**Comparing crystals that contain chlorine by density of states near the Fermi level and density**

This page gives calculated density of states near the Fermi level and density for 10 crystals that contain chlorine. The calculations were done in SIESTA at the WC level.

```
crystal	structure	DOS within 0.2 eV of the Fermi level (states/eV per atom)	density (g/cm³)
Li2Cl3	R-3c	1.113	2.12
KNaWCl6	F-43m	0.994	3.48
KLiWCl6	F-43m	0.958	3.42
KAgWCl6	F-43m	0.798	4.28
KCuWCl6	F-43m	0.753	3.98
Na2HgCl3	P-3m1	0.667	4.17
Ta2Cu2P3Cl3	Amm2	0.438	6.66
Ta2Au2P3Cl3	Amm2	0.414	8.58
Li2Ta2P3Cl3	Amm2	0.384	5.32
K2Ta2P3Cl3	Amm2	0.364	4.79
```

On the whole, the density of states near the Fermi level and the density move in opposite directions: a higher density of states near the Fermi level tends to come with a lower density. Ta2Cu2P3Cl3 and K2Ta2P3Cl3 do not follow this. The density of states near the Fermi level of Ta2Cu2P3Cl3 is higher (0.438 states/eV per atom versus 0.364 states/eV per atom), but its density of 6.66 g/cm³ is higher than the 4.79 g/cm³ of K2Ta2P3Cl3. Looking at the 4 crystals that contain tantalum, their density of states near the Fermi level averages 0.400 states/eV per atom. The other crystals average 0.881 states/eV per atom.